# A comparison of transverse speed of sound and Young's modulus in crystals of four elements

This table reports calculated transverse speed of sound and Young's modulus for 8 crystals of four elements. All values come from PET-OMAD-S+D3(BJ) calculations performed in UPET 0.3.1.

| crystal | structure | transverse speed of sound (km/s) | Young's modulus (GPa) |
|---|---|---|---|
| ScAl2GaN4 | R-3m | 5.8 | 418.5 |
| YSc4InN6 | Cm | 5.0 | 331.6 |
| Y2Al3GaN6 | P3m1 | 4.7 | 312.2 |
| YSc2InN4 | C2/m | 4.5 | 299.2 |
| ScAl4InN6 | Cm | 4.4 | 212.6 |
| Al5GaP4N2 | Cm | 4.1 | 133.9 |
| Mg3Zn4CdS8 | Pm | 2.5 | 59.1 |
| GaAg2BTe4 | I-4 | 1.7 | 49.9 |

Of all entries, ScAl2GaN4 has the highest Young's modulus and GaAg2BTe4 the lowest Young's modulus, at 418.5 GPa and 49.9 GPa respectively. Without exception, each crystal occupies the same position whether the table is ordered by Young's modulus or by transverse speed of sound. The 4 crystals that contain scandium have a mean Young's modulus of 315.5 GPa, compared with 138.8 GPa for the remaining ones.